# Young's modulus, bulk modulus and maximum zone-centre phonon frequency without LO shift of selected crystals of space group C2/m

Calculation setup: SevenNet-0, code SevenNet. The table gives Young's modulus, bulk modulus and maximum zone-centre phonon frequency without LO shift for 12 crystals of space group C2/m.

```
crystal	Young's modulus (GPa)	bulk modulus (GPa)	max. phonon at Γ, no LO shift (cm⁻¹)
CuAu3Sn4	27.56	70.49	145.88
Nb3Co8	131.37	198.85	227.77
AlGaTe3	29.84	34.58	240.20
Zn2Al5	43.32	68.20	242.80
Hf2Te2SeS	32.10	27.43	248.97
TaNbAl2Se8	64.22	45.68	365.71
Bi4PBrO4	77.20	66.66	432.70
NaSc2AgO4	99.85	99.28	514.11
Mg5SnO6	118.27	134.75	541.23
Y6ScAlN8	209.91	161.18	608.81
Sc2AlN3	310.63	239.29	765.07
Cr2WB3	241.32	316.74	770.01
```

Young's modulus tends to follow bulk modulus: the entries with a higher bulk modulus mostly show a higher Young's modulus. Compare CuAu3Sn4 with TaNbAl2Se8: bulk modulus 70.49 GPa against 45.68 GPa, so CuAu3Sn4 has the higher bulk modulus. Its Young's modulus, 27.56 GPa, is still lower than the 64.22 GPa of TaNbAl2Se8. For the 3 entries that contain scandium, the average Young's modulus comes to 206.80 GPa, and for the remainder to 85.02 GPa.